For 10 point defects in crystals that contain tin, PET-OMAD-S calculations in UPET yield the defect formation energy and maximum shift of a host atom shown in the table.

| crystal | crystal structure | defect | defect formation energy (eV) | max. shift of a host atom (Å) |
|---|---|---|---|---|
| SnPb6Se7 | I4/mmm | Se vacancy (site 2 of 4), cell of 27 atoms | 1.91 | 0.48 |
| Si5SnC6 | Cm | C vacancy (site 1 of 6), cell of 35 atoms | 0.68 | 0.20 |
| Si2GeSn | Cm | Si-on-Sn antisite (site 2 of 3), cell of 36 atoms | -0.13 | 0.18 |
| Ge2Sn | P3m1 | Sn vacancy (site 1 of 2), cell of 23 atoms | 2.26 | 0.58 |
| Ge9Sn | R3m | Ge vacancy (site 5 of 9), cell of 29 atoms | 2.33 | 0.73 |
| IrSn | NiAs type | Sn-on-Ir antisite, cell of 36 atoms | 1.75 | 0.20 |
| AuSn4 | C2/c | N interstitial, cell of 31 atoms | 1.12 | 0.64 |
| Si4Ge5Sn | I-4m2 | Sn-on-Si antisite (site 1 of 2), cell of 30 atoms | 0.19 | 0.21 |
| Cu2Ag10Sn3Sb | Pm | Ag vacancy (site 6 of 10), cell of 31 atoms | 0.38 | 0.11 |
| Mg2GeSnO6 | R3 | Sn-on-Ge antisite, cell of 40 atoms | 0.46 | 0.16 |

The Ge vacancy in Ge9Sn has the highest defect formation energy in the table, at 2.33 eV, and the Si-on-Sn antisite in Si2GeSn the lowest, at -0.13 eV. In general, where the maximum shift of a host atom is larger, the defect formation energy is higher too. The trend fails for the Si-on-Sn antisite in Si2GeSn against the Ag vacancy in Cu2Ag10Sn3Sb: the Si-on-Sn antisite in Si2GeSn leads in maximum shift of a host atom (0.18 Å against 0.11 Å), but its defect formation energy is lower (-0.13 eV against 0.38 eV). Another exception involves the N interstitial in AuSn4 and the Se vacancy in SnPb6Se7. The N interstitial in AuSn4 shows the larger maximum shift of a host atom, 0.64 Å versus 0.48 Å, but its defect formation energy of 1.12 eV is lower than the 1.91 eV of the Se vacancy in SnPb6Se7. Splitting the table, the 3 crystals that contain silicon give a mean defect formation energy of 0.25 eV, the remaining ones 1.46 eV. The defects carry no charge. Their energies assume that atoms are exchanged with the pure elements.